**Calculated volume per atom, effective hole mass and effective electron mass of crystals that contain germanium**

We start from a table of 7 crystals that contain germanium. For each one it gives the volume per atom, effective hole mass and effective electron mass, as calculated with r2SCAN in GPAW.

| crystal | structure | volume per atom (Å³) | hole mass (mₑ) | electron mass (mₑ) |
|---|---|---|---|---|
| SrGeTeS6 | P312 | 24.927 | 1.75 | 0.3 |
| HfGeO4 | Cmmm | 10.980 | 1.67 | 0.4 |
| TiSi2GeO8 | Imm2 | 8.897 | 1.47 | 1.5 |
| SiGeSn2O8 | Immm | 10.248 | 1.37 | 0.3 |
| CsGeBrCl2 | Cm | 33.258 | 0.20 | 0.2 |
| SiGe | zinc blende | 21.452 | 0.16 | 0.3 |
| RbGeI3 | cubic perovskite | 41.715 | 0.04 | 0.1 |

If we order the crystals by effective electron mass, the volume per atom mostly falls along the list. A case that runs against it is HfGeO4, whose effective electron mass of 0.4 mₑ exceeds the 0.3 mₑ of SiGeSn2O8, while its volume per atom of 10.980 Å³ is larger than the value for SiGeSn2O8, 10.248 Å³. Splitting the table helps: the 3 crystals that contain oxygen average 10.042 Å³ in volume per atom, while the others average 30.338 Å³. The largest volume per atom in the table is that of RbGeI3, at 41.715 Å³. At the other end stands TiSi2GeO8, with 8.897 Å³.